## Gap between filled and empty levels and change in volume per atom of point defects in crystals that contain lanthanum

Unnamed-code calculations at the r2SCAN level supplied the gap between filled and empty levels and change in volume per atom of the 19 point defects in crystals that contain lanthanum collected here.

| crystal | crystal structure | defect | gap between filled and empty levels (eV) | change in volume (%) |
|---|---|---|---|---|
| LaNbO4 | I4_1/a | Ta-doped, cell of 48 atoms | 4.678 | 0.003 |
| LaY3O6 | P3m1 | Lu-doped, cell of 40 atoms | 4.516 | -0.354 |
| La2O3 | Ia-3 | Y-doped, cell of 40 atoms | 3.798 | -1.242 |
| Ba2LaNbO6 | C2/m | S-doped, cell of 40 atoms | 3.334 | 2.849 |
| RbLaS2 | R-3m | Y-doped, cell of 28 atoms | 2.956 | -1.593 |
| LaTaO4 | Cmc2_1 | 6.25% Se | 2.800 | 5.220 |
| La2MgMnO6 | R-3 | Ca-doped, cell of 40 atoms | 2.719 | 2.906 |
| LaAlO3 | R-3c | Ag-doped, cell of 40 atoms | 1.070 | 3.597 |
| Ba2LaRuO6 | P-1 | S-doped, cell of 40 atoms | 0.921 | 2.132 |
| LaCuO2 | R-3m | 12.5% Cd | 0.292 | 1.559 |
| La3SO3 | R-3 | Sb-doped, cell of 28 atoms | 0.111 | 3.437 |
| LiLa2FeO6 | R-3 | Hf-doped, cell of 40 atoms | 0.099 | 0.356 |
| Na2La2Si3O10 | I4/mmm | 5% F | 0.000 | 0.878 |
| Ba2LaTaO6 | R-3 | Ti-doped, cell of 40 atoms | 0.000 | -0.889 |
| LaGaO3 | R-3c | Sn-doped, cell of 40 atoms | 0.000 | 3.444 |
| La3Au3Bi4 | I-43d | Ni-doped, cell of 40 atoms | 0.000 | -0.945 |
| La4BiSb3 | Pm-3m | Te-doped, cell of 32 atoms | 0.000 | -0.247 |
| La2MgCoO6 | R-3 | Rh-doped, cell of 40 atoms | 0.000 | 1.675 |
| LaY4N5 | R-3m | Se-doped, cell of 30 atoms | 0.000 | 3.708 |

There is no obvious trend linking change in volume per atom to gap between filled and empty levels among these crystals. Y-doped RbLaS2 has the smallest change in volume per atom in the set, -1.593 %, while that of LaTaO4 with 6.25% Se is the largest, at 5.220 %.